For 6 crystals that contain ruthenium we computed the Fermi velocity and density of states near the Fermi level with vdW-DF-cx in SIESTA, and the results are collected in the table. The crystal structures were relaxed beforehand with PBE, a different method from the one used for these values. The mean atomic mass is included for reference and is simply worked out from the formula of each crystal.

| crystal | mean atomic mass (u) | mean Fermi velocity (×10⁵ m/s) | DOS within 0.2 eV of the Fermi level (states/eV per atom) |
|---|---|---|---|
| CoRu2 (CdI2 type) | 87.02 | 3.773 | 1.5 |
| NiRu2 (CdI2 type) | 86.94 | 3.590 | 1.4 |
| PtRu2 (CdI2 type) | 132.41 | 5.118 | 1.1 |
| IrRu2 (CdI2 type) | 131.45 | 5.832 | 1.0 |
| TaCoIrRu (Pmmm) | 133.29 | 3.855 | 0.9 |
| Al2NiRu (P4/mmm) | 53.43 | 5.293 | 0.3 |

The Fermi velocity and the density of states near the Fermi level broadly run against each other here. Where the Fermi velocity is higher, the density of states near the Fermi level is mostly lower. Compare CoRu2 with NiRu2. Although CoRu2 has a higher Fermi velocity (3.773 ×10⁵ m/s versus 3.590 ×10⁵ m/s), its density of states near the Fermi level is higher (1.5 states/eV per atom versus 1.4 states/eV per atom). CoRu2 has the highest density of states near the Fermi level in the table, at 1.5 states/eV per atom, and Al2NiRu has the lowest density of states near the Fermi level, at 0.3 states/eV per atom.